## Mean nearest-neighbour distance, formation energy and density in crystals of space group P3m1 that contain arsenic

Below are mean nearest-neighbour distance, formation energy and density for 7 crystals of space group P3m1 that contain arsenic. The values come from LDA calculations run in CP2K 2026.2. Mean atomic masses come from the formulas, not from the calculations.

| crystal | mean nearest-neighbour distance (Å) | formation energy (eV/atom) | density (g/cm³) | mean atomic mass (u) |
|---|---|---|---|---|
| Al4SbAsN2 | 2.12 | -0.68 | 4.4 | 41.58 |
| Al3AsPN | 2.13 | -0.61 | 3.2 | 33.47 |
| Ga4SbAsN2 | 2.16 | -0.20 | 6.2 | 62.95 |
| Ga2In4As3N3 | 2.20 | -0.06 | 6.2 | 72.13 |
| In4SbAsN2 | 2.33 | 0.10 | 6.4 | 85.50 |
| Ga2InBiAs2 | 2.50 | -0.14 | 6.4 | 102.18 |
| Bi5AsTe3Se3 | 2.94 | -0.16 | 8.2 | 144.96 |

The mean nearest-neighbour distance ranges from 2.12 Å for Al4SbAsN2 to 2.94 Å for Bi5AsTe3Se3. Mean atomic mass and mean nearest-neighbour distance tend to rise together. A higher mean atomic mass usually comes with a larger mean nearest-neighbour distance. The tendency does not always hold. For Al4SbAsN2, the mean atomic mass is higher than for Al3AsPN (41.58 u against 33.47 u), and still its mean nearest-neighbour distance is smaller (2.12 Å against 2.13 Å). Down the group the mean nearest-neighbour distance climbs without a break: Al4SbAsN2 2.12 Å, Ga4SbAsN2 2.16 Å, In4SbAsN2 2.33 Å.